# Crystals of space group Pmm2 and their calculated formation energy and density

The formation energy and density given below for 9 crystals of space group Pmm2 come from calculations with SevenNet-l3i5 in SevenNet 0.13.0.

```
crystal    formation energy (eV/atom)  density (g/cm³)
Hf2TaGeO8                       -2.72              9.0
ZrHfSi2O8                       -2.47              6.4
HfTiSn2O6                       -2.38              6.6
TiCrN2                          -1.02              6.0
Cd4Te3S                         -0.50              5.3
Zn3HgTe3S                       -0.42              5.9
AlIn3As4                        -0.30              5.0
ZnCoPdPt                        -0.21             12.4
Co6NiPd                          0.04              9.3
```

The density does not follow the formation energy in any evident way here. The highest density in the table belongs to ZnCoPdPt, at 12.4 g/cm³, while AlIn3As4 has the lowest, at 5.0 g/cm³.